Results for the change in volume per atom, substitution energy and distance to the site's neighbours of lead-doped crystals

The table lists the change in volume per atom, substitution energy and distance to the site's neighbours of 17 lead-doped crystals, calculated with PBEsol in VASP 6.6.1.

```json
[
  {"crystal": "AlIn3P4", "crystal structure": "P-42m", "defect": "Pb-doped, −2.4% biaxial strain in the (001) plane, cell of 32 atoms", "change in volume (%)": 2.005, "substitution energy (eV)": 2.4, "mean distance to neighbours (Å)": 2.6744},
  {"crystal": "Ag3AsS3", "crystal structure": "R3c", "defect": "Pb-doped, cell of 28 atoms", "change in volume (%)": 0.798, "substitution energy (eV)": -0.1, "mean distance to neighbours (Å)": 2.6942},
  {"crystal": "K2NaGaAs2", "crystal structure": "C2/c", "defect": "Pb-doped, cell of 24 atoms", "change in volume (%)": 3.788, "substitution energy (eV)": 1.2, "mean distance to neighbours (Å)": 2.8142},
  {"crystal": "SrTiO3", "crystal structure": "cubic perovskite", "defect": "Pb-doped, cell of 35 atoms", "change in volume (%)": 0.289, "substitution energy (eV)": 4.4, "mean distance to neighbours (Å)": 2.7783},
  {"crystal": "In2Au2SnSb", "crystal structure": "Pmm2", "defect": "Pb-doped, cell of 24 atoms", "change in volume (%)": 1.124, "substitution energy (eV)": 0.3, "mean distance to neighbours (Å)": 3.1981},
  {"crystal": "LaZnAgAs2", "crystal structure": "P3m1", "defect": "Pb-doped, cell of 30 atoms", "change in volume (%)": 2.864, "substitution energy (eV)": 1.7, "mean distance to neighbours (Å)": 2.8669},
  {"crystal": "InSnO4", "crystal structure": "I-4m2", "defect": "Pb-doped, cell of 30 atoms", "change in volume (%)": 1.595, "substitution energy (eV)": 2.6, "mean distance to neighbours (Å)": 2.1576},
  {"crystal": "Sr2ZrSnO6", "crystal structure": "I4/m", "defect": "Pb-doped, cell of 30 atoms", "change in volume (%)": 0.240, "substitution energy (eV)": 4.2, "mean distance to neighbours (Å)": 2.7493},
  {"crystal": "Ti2Nb2CN3", "crystal structure": "I4/mmm", "defect": "Pb-doped, cell of 32 atoms", "change in volume (%)": 3.103, "substitution energy (eV)": 7.6, "mean distance to neighbours (Å)": 2.2738},
  {"crystal": "SrAgAs", "crystal structure": "P6_3/mmc", "defect": "Pb-doped, cell of 24 atoms", "change in volume (%)": 3.405, "substitution energy (eV)": 1.5, "mean distance to neighbours (Å)": 2.8249},
  {"crystal": "In", "crystal structure": "bcc", "defect": "Pb-doped, cell of 32 atoms", "change in volume (%)": 0.713, "substitution energy (eV)": 0.1, "mean distance to neighbours (Å)": 3.2928},
  {"crystal": "MgAl2C2", "crystal structure": "P-3m1", "defect": "Pb-doped, cell of 30 atoms", "change in volume (%)": 5.141, "substitution energy (eV)": 5.4, "mean distance to neighbours (Å)": 2.3939},
  {"crystal": "Al7Cu", "crystal structure": "P2/m", "defect": "Pb-doped, cell of 32 atoms", "change in volume (%)": 3.148, "substitution energy (eV)": 1.4, "mean distance to neighbours (Å)": 2.9728},
  {"crystal": "AlGaCu2O4", "crystal structure": "P-3m1", "defect": "Pb-doped, cell of 32 atoms", "change in volume (%)": 5.987, "substitution energy (eV)": 5.1, "mean distance to neighbours (Å)": 2.2139},
  {"crystal": "MgSc2Ga2", "crystal structure": "P4/mbm", "defect": "Pb-doped, cell of 30 atoms", "change in volume (%)": 0.276, "substitution energy (eV)": -0.1, "mean distance to neighbours (Å)": 2.9668},
  {"crystal": "YNbO4", "crystal structure": "P2/c", "defect": "Pb-doped, cell of 24 atoms", "change in volume (%)": 2.026, "substitution energy (eV)": 7.9, "mean distance to neighbours (Å)": 2.4171},
  {"crystal": "BaPtSb", "crystal structure": "P-6m2", "defect": "Pb-doped, cell of 24 atoms", "change in volume (%)": 0.410, "substitution energy (eV)": 1.2, "mean distance to neighbours (Å)": 2.6985}
]
```

Grouping the crystals showed a mean substitution energy of 4.8 eV for the 5 that contain oxygen, against 1.9 eV for all others. Crystals with a larger distance to the site's neighbours mostly showed a lower substitution energy. The tendency did not hold for Pb-doped LaZnAgAs2 compared with Pb-doped Ag3AsS3: with a larger distance to the site's neighbours (2.8669 Å against 2.6942 Å), Pb-doped LaZnAgAs2 had a higher substitution energy, 1.7 eV against -0.1 eV. A further exception was found for Pb-doped YNbO4 and Pb-doped InSnO4: Pb-doped YNbO4 had the larger distance to the site's neighbours (2.4171 Å against 2.1576 Å), yet its substitution energy of 7.9 eV was higher than the 2.6 eV of Pb-doped InSnO4.